Table of crystals of space group P-3m1 that contain oxygen with minimum direct gaps

The following table holds minimum direct gaps of 8 crystals of space group P-3m1 that contain oxygen, as computed with mBJ in VASP 6.6.1. Before these calculations, another method, PBEsol, relaxes the crystal structures. The mean atomic mass is not a calculated result. It follows directly from the formula.

```
crystal	minimum direct gap (eV)	mean atomic mass (u)
Li2SnO2	1.65	32.92
Sr3TeO2	1.82	70.41
Sr3HfTi2O9	3.55	45.41
La2SO2	4.09	68.38
ScGa2InO6	4.38	39.52
La2O3	4.78	65.16
LuAlO3	4.93	49.99
Sc2O3	5.04	27.58
```

We find no clear link between the mean atomic mass and the minimum direct gap for these crystals. Among these crystals, Sc2O3 shows the largest minimum direct gap (5.04 eV), while Li2SnO2 shows the smallest (1.65 eV).